Calculated Fermi velocity and density of states near the Fermi level of crystals of space group P4/mmm

The following 14 crystals of space group P4/mmm were calculated with PBE in Elk 10.4.9, and the table gives their Fermi velocity and density of states near the Fermi level. The input structures were relaxed with PBEsol prior to this work. Mean atomic masses follow from the formula of each crystal and are not results of the calculations.

```
crystal  mean Fermi velocity (×10⁵ m/s)  mean atomic mass (u)  DOS within 0.2 eV of the Fermi level (states/eV per atom)
NbCu2Ir                            3.45                   103                                                      0.949
AgPd                               7.31                   107                                                      0.422
CuPt                               4.04                   129                                                      0.883
Hf2CN                              9.15                    96                                                      0.215
TiNbC2                             6.32                    41                                                      0.316
Nb2CN                              8.32                    53                                                      0.415
TaMoC2                             6.96                    75                                                      0.454
HgGeTeS                            7.14                   108                                                      0.256
TiAl                               3.76                    37                                                      0.887
Hf2VRu                             3.56                   127                                                      1.273
GaCuS2                             7.02                    49                                                      0.373
AlRu2Mo                            3.85                    81                                                      0.644
ZnPd                              10.90                    86                                                      0.213
AlTlAs2                            8.55                    95                                                      0.385
```

Crystals with a higher density of states near the Fermi level tend to have a lower Fermi velocity, though not in every case. The tendency does not hold for AgPd compared with TiNbC2. With a higher density of states near the Fermi level (0.422 states/eV per atom, against 0.316 states/eV per atom for TiNbC2), AgPd has a higher Fermi velocity, 7.31 ×10⁵ m/s against 6.32 ×10⁵ m/s. One more exception is given by AlTlAs2 and HgGeTeS. Although the density of states near the Fermi level of AlTlAs2 is higher (0.385 states/eV per atom compared with 0.256 states/eV per atom), the Fermi velocity of AlTlAs2 is higher (8.55 ×10⁵ m/s compared with 7.14 ×10⁵ m/s). The density of states near the Fermi level ranges from 0.213 states/eV per atom for ZnPd to 1.273 states/eV per atom for Hf2VRu.